The table below lists the work function and density of states near the Fermi level of 10 films that contain niobium, calculated with LDA in SIESTA 5.4.2. The crystal structures had been relaxed beforehand with PBE, a different method from the one used here.

```
crystal        crystal structure                    film  work function (eV)  DOS within 0.2 eV of the Fermi level (states/eV per atom)
ScNbSi2(010)              Pmc2_1                  10.4 Å                 3.6                                                       0.69
Nb2VSn(010)                 Ama2                  11.0 Å                 4.5                                                       1.17
TaNbN2(11-20)              P-6m2                   8.9 Å                 4.1                                                       0.55
LiZrNbCu(010)               Pmm2                   6.5 Å                 3.7                                                       1.04
NbO2(100)                   C2/m                  18.5 Å                 3.2                                                       0.32
NbN(10-10)                     –  8 Å, Nb at the surface                 3.4                                                       0.48
TiNbB2(010)                 Amm2                   9.9 Å                 3.7                                                       0.65
HfNbO4(010)                 Pmmn                   5.4 Å                 3.7                                                       0.34
NbNi3(100)                  Pmmn                   8.5 Å                 4.8                                                       0.74
TiNbC2(10-10)               R-3m                   4.5 Å                 4.1                                                       0.72
```

On the whole, work function increases along with density of states near the Fermi level: where the density of states near the Fermi level is higher, the work function is usually larger too. An exception is found for LiZrNbCu(010) and TaNbN2(11-20): LiZrNbCu(010) has the higher density of states near the Fermi level of the two (1.04 states/eV per atom against 0.55 states/eV per atom), yet its work function is smaller (3.7 eV against 4.1 eV). The lowest density of states near the Fermi level is obtained for NbO2(100) (0.32 states/eV per atom) and the highest density of states near the Fermi level for Nb2VSn(010) (1.17 states/eV per atom).